# Point defects in crystals that contain sodium: distance to the site's neighbours and change in volume per atom

The table lists the distance to the site's neighbours and change in volume per atom of 9 point defects in crystals that contain sodium. All values were calculated with MACE-MPA-0 in MACE.

| crystal | crystal structure | defect | mean distance to neighbours (Å) | change in volume (%) |
|---|---|---|---|---|
| NaLiTa2O6 | R3 | Sn-doped, cell of 40 atoms | 2.0750 | 0.34 |
| Na3N | P6/mmm | 25% O | 2.5301 | −1.07 |
| Na2NiO2 | Immm | 14.3% Al, −0.5% biaxial strain in the (100) plane | 1.8406 | 0.31 |
| Na2SiO3 | Cmc2_1 | 8.33% Zn | 2.2115 | −1.25 |
| NaSi2N3 | Cmc2_1 | 25% Cd | 2.4375 | 0.55 |
| Na4Br3Cl | Pm-3m | 16.7% Te | 3.0513 | 7.55 |
| Na4AsBr | I4/mmm | Te-doped, cell of 24 atoms | 3.0921 | 0.89 |
| RbNaH2 | P4/mmm | Cs-doped, cell of 32 atoms | 2.8835 | 2.11 |
| Na2Ag2TeSe | P4mm | Br-doped, cell of 24 atoms | 3.3142 | 5.12 |

The change in volume per atom of Na4Br3Cl with 16.7% Te is the largest in this set, at 7.55 %. At the other end, Na2SiO3 with 8.33% Zn has a change in volume per atom of −1.25 %. The change in volume per atom generally increases with the distance to the site's neighbours. This holds for most, though not necessarily all, of the crystals. Na3N with 25% O and Sn-doped NaLiTa2O6 run against this trend. Na3N with 25% O has the larger distance to the site's neighbours (2.5301 Å against 2.0750 Å). Yet its change in volume per atom is smaller, at −1.07 % against 0.34 %. Another exception is found for Na2SiO3 with 8.33% Zn and Na2NiO2 with 14.3% Al. The distance to the site's neighbours of Na2SiO3 with 8.33% Zn is larger, at 2.2115 Å compared with 1.8406 Å for Na2NiO2 with 14.3% Al. Yet the change in volume per atom of Na2SiO3 with 8.33% Zn is smaller, at −1.25 % compared with 0.31 %. Averaged over the 3 crystals that contain oxygen, the change in volume per atom is −0.20 %. Averaged over the rest, it is 2.52 %. Na4Br3Cl with 16.7% Te and Te-doped Na4AsBr are almost equal in distance to the site's neighbours. They are far apart in change in volume per atom: 7.55 % against 0.89 %. Their values of distance to the site's neighbours are 3.0513 Å and 3.0921 Å.